Crystals that contain lead compared by electronic permittivity, effective hole mass, minimum optical phonon frequency and maximum zone-centre phonon frequency without LO shift

Collected below are 6 crystals that contain lead and their electronic permittivity, effective hole mass, minimum optical phonon frequency and maximum zone-centre phonon frequency without LO shift, each value the result of a PBE+D3(BJ) calculation in VASP.

```
crystal,structure,electronic relative permittivity,hole mass (mₑ),min. optical phonon at Γ (cm⁻¹),"max. phonon at Γ, no LO shift (cm⁻¹)"
PbI2,CdI2 type,6.270,0.70,61.2,111
SnPbI4,P2/m,6.642,0.70,32.8,129
SnPb3I8,P2/m,6.171,1.04,19.7,129
Pb2I3Br,P3m1,5.828,1.09,16.5,130
TiPbBr6,R3,5.837,1.33,26.9,233
ZnPb3O4,P4mm,6.335,1.93,28.6,477
```

Where the minimum optical phonon frequency is higher, the electronic permittivity is mostly higher too. PbI2 and SnPbI4 go against this tendency. PbI2 has the higher minimum optical phonon frequency (61.2 cm⁻¹ against 32.8 cm⁻¹), yet its electronic permittivity is lower than that of SnPbI4: 6.270 compared with 6.642. Looking at electronic permittivity alone, SnPbI4 leads with 6.642, and Pb2I3Br trails with 5.828.